The table below lists the formation energy and elastic constant C44 of 9 crystals that contain aluminium. All values were calculated with PBEsol in Quantum ESPRESSO.

```
crystal,structure,formation energy (eV/atom),C44 (GPa)
Al3SbAsP,P3m1,-0.324,31.8
ScAlAg2,Heusler,-0.376,59.8
AlCu,WC type,-0.133,53.9
AlAu3,Cu3Au type,-0.213,35.1
Al2CuRh,Heusler,-0.632,105.2
AlAuS2,R-3m,-0.742,12.4
AlBSbN,R3m,-0.231,37.8
Al2SbP,P-4m2,-0.284,45.1
AlFe3H,Pm-3m,-0.205,103.6
```

The highest elastic constant C44 belongs to Al2CuRh (105.2 GPa), and the lowest to AlAuS2 (12.4 GPa). Knowing the elastic constant C44 of a crystal here does not tell you much about its formation energy.